## Table of minimum direct gap and electron affinity for films with (11-20) faces

For 7 films with (11-20) faces, minimum direct gap and electron affinity were calculated with LDA using VASP 6.6.1 and are tabulated below.

```
crystal,crystal structure,film,minimum direct gap (eV),electron affinity (eV)
RbLaF4(11-20),R-3m,6.2 Å,5.73,1.4
SnC(11-20),wurtzite,"3.5 Å, H-capped",3.95,2.0
Al2GaP3(11-20),P3m1,3.8 Å,2.14,4.0
InAgAsI(11-20),R3m,4.3 Å,1.83,3.8
CdPbTe2(11-20),R-3m,4.4 Å,1.35,4.1
CdHgAsI(11-20),R3m,8.9 Å,1.14,4.1
MgSnN2(11-20),R3m,6.7 Å,0.38,4.9
```

In most cases a crystal with a larger minimum direct gap has a smaller electron affinity. Al2GaP3(11-20) is an exception: its minimum direct gap is larger than that of InAgAsI(11-20) (2.14 eV against 1.83 eV), yet its electron affinity is larger (4.0 eV against 3.8 eV). The largest minimum direct gap belongs to RbLaF4(11-20), at 5.73 eV. The smallest minimum direct gap belongs to MgSnN2(11-20), at 0.38 eV.